### Minimum direct gaps of crystals of four elements

Listed here are 13 crystals of four elements with their minimum direct gaps. The values come from calculations with LDA (VWN), run in FLEUR MaX-R8.1. All structures were first relaxed with r2SCAN+D3(BJ). The column of mean atomic masses is taken from the formulas and not from the calculations.

| crystal | structure | mean atomic mass (u) | minimum direct gap (eV) |
|---|---|---|---|
| As4Te4SeS | P2/m | 92.11 | 0.52 |
| ZrPtSe2S2 | Pm | 84.73 | 0.62 |
| W4TeSe4S3 | P3m1 | 106.25 | 0.73 |
| ZrHf2Se2S4 | C2/m | 81.60 | 0.73 |
| PtSnSe2S2 | P2/m | 89.31 | 1.00 |
| Zr2Sn2SeS7 | P3m1 | 60.27 | 1.10 |
| MgZnBrN | R3m | 45.90 | 1.28 |
| LiBiSCl2 | Cmcm | 63.78 | 2.30 |
| K2CdH2Br2 | P4/mmm | 50.35 | 2.34 |
| K2CdI2F2 | P4/mmm | 68.91 | 2.46 |
| Cd3Bi2S2Cl8 | C2/m | 73.53 | 2.67 |
| K2CdBr2F2 | P4/mmm | 55.49 | 3.17 |
| K2CaH2Br2 | P4/mmm | 40.01 | 3.22 |

The mean atomic mass and the minimum direct gap mostly move in opposite directions in this table. Cd3Bi2S2Cl8 runs against this tendency: its mean atomic mass of 73.53 u is higher than that of MgZnBrN (45.90 u), yet its minimum direct gap, 2.67 eV, is larger than the 1.28 eV of MgZnBrN.

A mean minimum direct gap of 0.78 eV holds for the 6 crystals that contain selenium. For the remaining crystals it is 2.49 eV. The minimum direct gap ranges from 0.52 eV for As4Te4SeS to 3.22 eV for K2CaH2Br2.

Calculations of this kind do not show whether all of these crystals can be made, and some exist only on paper.